### Band gap and volume per atom of crystals of space group I-4 from calculation

The table below collects the calculated band gap and volume per atom of 10 crystals of space group I-4, obtained with r2SCAN+rVV10 in the unnamed plane-wave code.

```
crystal     band gap (eV)  volume per atom (Å³)
AlGaAg2S4           2.037                  21.1
Zr2TiGeO8           3.654                  10.5
AlCu2BS4            2.104                  16.0
SrMgMoPbO6          2.367                  12.3
Zr2GeSnO8           4.304                  10.9
Mg2SiGeAs4          1.429                  23.8
ZnSiPbSe4           1.250                  28.4
ZrHfSiGeO8          4.763                  10.0
Cd4HgTe5            0.834                  34.6
BeCdSn2P4           1.165                  22.3
```

At the top of the range in band gap stands ZrHfSiGeO8 with 4.763 eV, while Cd4HgTe5, with 0.834 eV, sits at the bottom. As a rule, the band gap tends to be smaller where the volume per atom is larger. One exception is Zr2GeSnO8: its volume per atom is larger than that of Zr2TiGeO8 (10.9 Å³ against 10.5 Å³), yet its band gap, 4.304 eV, is larger than that of Zr2TiGeO8, 3.654 eV. The 3 crystals that contain zirconium have a mean band gap of 4.240 eV, the others one of 1.598 eV.